For 6 crystals of space group P4/nmm that contain fluorine, the table gives the minimum direct gap and effective hole mass as calculated with r2SCAN in GPAW 26.7.0. Unlike the other columns, the mean atomic mass is not calculated but taken from the formula.

```
crystal,minimum direct gap (eV),hole mass (mₑ),mean atomic mass (u)
BaClF,6.0,1.671,63.93
SrAgSF,1.7,0.884,61.64
CaCdPF,1.6,0.468,50.62
BaCdAsF,1.3,0.425,85.92
BaMnSbF,1.1,0.454,83.26
CaMnSbF,1.1,0.415,58.94
```

Of all the crystals listed, BaClF has the largest effective hole mass (1.671 mₑ) and CaMnSbF the smallest (0.415 mₑ). On the whole, the effective hole mass is larger where the minimum direct gap is larger. Against this tendency, BaCdAsF has a larger minimum direct gap than BaMnSbF (1.3 eV against 1.1 eV) and still a smaller effective hole mass (0.425 mₑ against 0.454 mₑ).